Volume per atom and band gap of crystals of space group P4/nmm that contain fluorine

The table below lists the volume per atom and band gap of 6 crystals of space group P4/nmm that contain fluorine, all calculated with PBEsol in VASP 6.6.1.

| crystal | volume per atom (Å³) | band gap (eV) |
|---|---|---|
| SrMgF4 | 12.9 | 5.840 |
| CsRbNaScF6 | 16.4 | 7.050 |
| CaZnAsF | 17.0 | 1.073 |
| BaAuSF | 20.0 | 0.506 |
| BaZnSbF | 23.3 | 0.000 |
| BaCdSbF | 24.9 | 0.225 |

The volume per atom tends to run against the band gap, being smaller for most crystals whose band gap is larger. CsRbNaScF6 and SrMgF4 go against this tendency: with a band gap of 7.050 eV, CsRbNaScF6 exceeds SrMgF4 (5.840 eV) in this respect, yet its volume per atom, 16.4 Å³, is larger than that of SrMgF4, 12.9 Å³. At one end of the range sits BaCdSbF, whose volume per atom is 24.9 Å³, and at the other end sits SrMgF4, with 12.9 Å³.